**Density and lattice parameter a computed for crystals with the zinc-blende structure**

For 7 crystals with the zinc-blende structure, the table gives the density and lattice parameter a as calculated in VASP at the SVWN5 level. Unlike the other columns, the mean atomic mass is fixed by the formula alone.

<table>
<tr><th>crystal</th><th>density (g/cm³)</th><th>mean atomic mass (u)</th><th>a (Å)</th></tr>
<tr><td>BP</td><td>3.054</td><td>20.9</td><td>4.50</td></tr>
<tr><td>ZnS</td><td>4.343</td><td>48.7</td><td>5.30</td></tr>
<tr><td>CdS</td><td>4.998</td><td>72.2</td><td>5.77</td></tr>
<tr><td>BAs</td><td>5.336</td><td>42.9</td><td>4.74</td></tr>
<tr><td>GaSb</td><td>5.737</td><td>95.7</td><td>6.05</td></tr>
<tr><td>CdSe</td><td>5.829</td><td>95.7</td><td>6.02</td></tr>
<tr><td>GaN</td><td>6.291</td><td>41.9</td><td>4.45</td></tr>
</table>

- Compared pair by pair, the crystal whose mean atomic mass is higher usually has the larger lattice parameter a too.
- GaN and BP run counter to this tendency. The mean atomic mass of GaN (41.9 u) exceeds that of BP (20.9 u), whereas the lattice parameter a of GaN (4.45 Å) is smaller than that of BP (4.50 Å).
- The lattice parameter a ranges from 4.45 Å for GaN to 6.05 Å for GaSb.